# Crystals of three elements: volume per atom and density

This page collects calculated values of volume per atom and density for 9 crystals of three elements. All calculations were carried out in the chgnet package with CHGNet 0.3.0.

| crystal | structure | volume per atom (Å³) | density (g/cm³) |
|---|---|---|---|
| AlGa3P4 | Pmm2 | 20.823 | 3.589 |
| Ti5Si3C | P6_3/mcm | 14.116 | 4.386 |
| Zr11VO24 | Pmm2 | 11.648 | 5.696 |
| CdNi2O4 | I4_1/amd | 11.563 | 6.027 |
| MnPdTe2 | P-3m1 | 22.438 | 7.707 |
| WMoSi4 | Cmme | 13.640 | 7.957 |
| PbTiO3 | cubic perovskite | 12.564 | 8.011 |
| AlBiO3 | R3m | 11.308 | 8.339 |
| InHgPt | P3m1 | 22.748 | 12.422 |

Of all entries, InHgPt shows the highest density (12.422 g/cm³). At the other end stands AlGa3P4, with 3.589 g/cm³. The volumes per atom and densities listed here do not follow each other in any evident way. The relation used throughout this page is that density equals mean atomic mass over volume per atom. Expressing mass in u and volume in Å³, a factor of 1.6605 converts the ratio to g/cm³. With volumes per atom of 22.438 Å³ and 22.748 Å³, MnPdTe2 and InHgPt are nearly alike in this respect, but their densities, 7.707 g/cm³ and 12.422 g/cm³, are clearly apart.